**Linear thermal expansion coefficient at 300 K, bulk modulus and Debye temperature of crystals that contain gallium**

Using UPET with PET-OMAD-S, the linear thermal expansion coefficient at 300 K, bulk modulus and Debye temperature were calculated for 6 crystals that contain gallium. The table shows the results.

```
crystal,structure,linear thermal expansion at 300 K (×10⁻⁶/K),bulk modulus (GPa),elastic Debye temperature (K)
Sc3GaN4,I4/mmm,13.5,200.19,805
GaTlAsP,R3m,6.6,58.23,247
SrGa4,Fmmm,25.1,51.80,198
Ga3SbAsP,Cm,5.8,61.43,312
AlGa2As3,P3m1,5.1,64.88,326
GaIn2As3,I-4m2,7.8,56.09,250
```

On the whole, the bulk modulus is higher where the Debye temperature is higher. The tendency does not hold for GaIn2As3 and GaTlAsP: GaIn2As3 has the higher Debye temperature, 250 K against 247 K, but a lower bulk modulus, 56.09 GPa against 58.23 GPa.